For 16 films with (001) faces, the table gives the work function and mean nearest-neighbour distance. These values come from calculations with PBEsol, carried out in GPAW 26.7.0.

| crystal | crystal structure | film | work function (eV) | mean nearest-neighbour distance (Å) |
|---|---|---|---|---|
| NbCr2B3(001) | – | 9 Å, Nb at the surface | 3.82 | 1.953 |
| TiN(001) | rock salt | 10.5 Å | 2.94 | 2.062 |
| CoAs2(001) | P2_1/c | 10.6 Å | 4.85 | 2.274 |
| FeGe(001) | P2_13 | 9.2 Å | 4.48 | 2.365 |
| FeCo(001) | Imma | 15.9 Å | 5.02 | 2.406 |
| TaSi2(001) | I4/mmm | 4.1 Å | 4.42 | 2.513 |
| Ti2Si3Ge(001) | P2/c | 6.4 Å | 4.01 | 2.542 |
| TiCu2(001) | – | 9 Å, Cu at the surface | 4.62 | 2.544 |
| Al2Cu(001) | – | 13 Å, Cu at the surface | 4.20 | 2.602 |
| HfVGe(001) | – | 7 Å, Ge at the surface | 3.33 | 2.644 |
| W(001) | bcc | 4.7 Å | 4.36 | 2.670 |
| Cd3Se2S(001) | Immm | 11.8 Å | 5.01 | 2.672 |
| Ti2Zn(001) | – | 11 Å, Ti at the surface | 4.11 | 2.702 |
| LiZnAgSn2(001) | – | 10 Å, Zn at the surface | 4.48 | 2.718 |
| Ag(001) | fcc | 10.1 Å | 4.33 | 2.842 |
| InBi(001) | P4/nmm | 9.7 Å | 4.36 | 3.051 |

In this set, the work function does not follow the mean nearest-neighbour distance in any recognisable way. By mean nearest-neighbour distance alone, HfVGe(001) (2.644 Å) and W(001) (2.670 Å) are hard to tell apart. Their work functions, 3.33 eV and 4.36 eV, are clearly different. The work function spans from 2.94 eV for TiN(001) up to 5.02 eV for FeCo(001).